The following table gives the net spin moment per atom and degree of spin polarisation near the Fermi level for 6 crystals that contain oxygen. These values come from LDA calculations carried out in PySCF. The crystal structures had been relaxed with PBEsol before these calculations. No calculation enters the mean atomic mass, which is fixed by the chemical formula.

| crystal | net moment per atom (μB) | degree of spin polarisation (%) | mean atomic mass (u) |
|---|---|---|---|
| BiFeO3 (R3c) | 0.687 | 52 | 63 |
| PrO2 (fluorite) | 0.333 | 100 | 58 |
| Ba2MnFeO6 (P4/mmm) | 0.679 | 64 | 48 |
| FeO (rock salt) | 2.000 | 100 | 36 |
| FeO (P4_2/mmc) | 1.061 | 70 | 36 |
| FeO (NiAs type) | 1.966 | 45 | 36 |

Values of the net spin moment per atom lie between 0.333 μB, for PrO2, and 2.000 μB, for FeO (rock salt). Where the net spin moment per atom is larger, the mean atomic mass is usually lower. The trend does not hold for BiFeO3 and PrO2. Although the net spin moment per atom of BiFeO3 is larger (0.687 μB compared with 0.333 μB), its mean atomic mass is higher, at 63 u against 58 u.